Calculated with PBEsol in PySCF 2.15.1: band gaps of 11 crystals that contain cadmium. All crystals were relaxed with r2SCAN first. No calculation went into the mean atomic mass. It is taken from the formula.

```
crystal      structure  mean atomic mass (u)  band gap (eV)
CsCdAs3O6           R3                    51          2.447
Cd4SeS3           P3m1                    78          0.629
Cd3Se2S         Cmc2_1                    88          0.614
Cd5Se4S            R3m                    91          0.412
Cd2Pb3Se5         C2/m                   124          0.377
Cd2TeSe          P-4m2                   108          0.284
Cd2Pb3TeSe4         Cm                   129          0.253
Cd5Te4S            R3m                   110          0.170
Cd3BiSbAs2       P-6m2                   117          0.000
CdHgS2          P4/mmm                    94          0.000
CdAg         CsCl type                   110          0.000
```

Crystals with a higher mean atomic mass mostly have a smaller band gap. Cd2Pb3Se5 and CdHgS2 go against this. Cd2Pb3Se5 has the higher mean atomic mass (124 u against 94 u), yet its band gap is larger: 0.377 eV against 0.000 eV.